Using VASP 6.6.1 at the PBE level, we computed the distance to the site's neighbours and change in volume per atom of 15 point defects in crystals that contain sulfur. The table collects these results.

| crystal | crystal structure | defect | mean distance to neighbours (Å) | change in volume (%) |
|---|---|---|---|---|
| ZnHgSeS | R3m | 14.3% Au, +3% biaxial strain in the (0001) plane | 2.5633 | −0.50 |
| Cd2HgSeS2 | P3m1 | Cl-doped, cell of 24 atoms | 2.8382 | 1.51 |
| CdHgTeS | Pmm2 | 25% Au, +2% biaxial strain in the (001) plane | 2.6400 | −1.78 |
| EuS | rock salt | 25% Sb | 3.0208 | 10.99 |
| Cr2CdS4 | spinel | Al-doped, cell of 28 atoms | 2.3224 | −2.20 |
| InS | Pnnm | 6.25% As | 2.6897 | 3.26 |
| MgHgS2 | R3m | As-doped, cell of 28 atoms | 2.5930 | 1.11 |
| In2S3 | R-3c | O-doped, cell of 30 atoms | 2.3799 | −2.56 |
| PdPtS2 | Pmm2 | Bi-doped, cell of 24 atoms | 2.7265 | 4.52 |
| In2SeS2 | C2 | 25% Br | 3.1651 | 10.01 |
| Hg5Te4S | R3m | 25% Cl | 2.8959 | 0.43 |
| InCuTeS | I2_12_12_1 | 25% Sn | 2.8068 | 1.46 |
| InAgS2 | I-42d | 25% Zn | 2.4066 | −0.16 |
| SnPbSeS | R3m | In-doped, cell of 28 atoms | 3.0101 | −1.50 |
| ZrS | Pmmn | 12.5% Hf, +1% biaxial strain in the (100) plane | 2.6619 | −0.57 |

In most cases, the crystal with the larger change in volume per atom also has the larger distance to the site's neighbours. InS with 6.25% As and In-doped SnPbSeS go against this. The change in volume per atom is larger for InS with 6.25% As (3.26 %) than for In-doped SnPbSeS (−1.50 %), whereas the distance to the site's neighbours of InS with 6.25% As, 2.6897 Å, is smaller than that of In-doped SnPbSeS, 3.0101 Å.